## Calculated maximum gap near the Fermi level and defect formation energy of point defects in crystals that contain gallium

For 10 point defects in crystals that contain gallium, we calculated the maximum gap near the Fermi level and defect formation energy with PBEsol, using VASP. The results are collected in the table below.

| crystal | crystal structure | defect | max. gap near the Fermi level (eV) | defect formation energy (eV) |
|---|---|---|---|---|
| AlGaInSb3 | Imm2 | In-on-Ga antisite, cell of 30 atoms | 0.308 | 0.1 |
| GaP | C2/m | Ga interstitial, −1% biaxial strain in the (11-20) plane, cell of 37 atoms | 0.754 | 2.7 |
| Al4Ga2As3P3 | Pm | Ga-on-Al antisite (site 1 of 4), cell of 24 atoms | 1.191 | 0.3 |
| GaInS2 | Pmn2_1 | In-on-Ga antisite, cell of 32 atoms | 1.295 | 0.2 |
| Al2GaInP4 | Pm | Al-on-In antisite, cell of 32 atoms | 1.372 | -0.8 |
| Al5GaAs6 | P3m1 | As vacancy (site 1 of 6), cell of 35 atoms | 0.381 | 3.8 |
| AlGaCu2O4 | P-3m1 | Cu vacancy, cell of 31 atoms | 1.748 | 1.2 |
| Al2GaN3 | Cm | Al vacancy (site 4 of 4), cell of 35 atoms | 2.437 | 9.5 |
| Ga2InAsP2 | Cm | In vacancy, cell of 35 atoms | 0.805 | 3.8 |
| Ga2AsP | P-4m2 | As-on-Ga antisite, cell of 32 atoms | 0.210 | 2.2 |

The data give no clear sign that the defect formation energy depends on the maximum gap near the Fermi level. Each defect is neutral, and its energy is defined for atoms exchanged with the pure elements.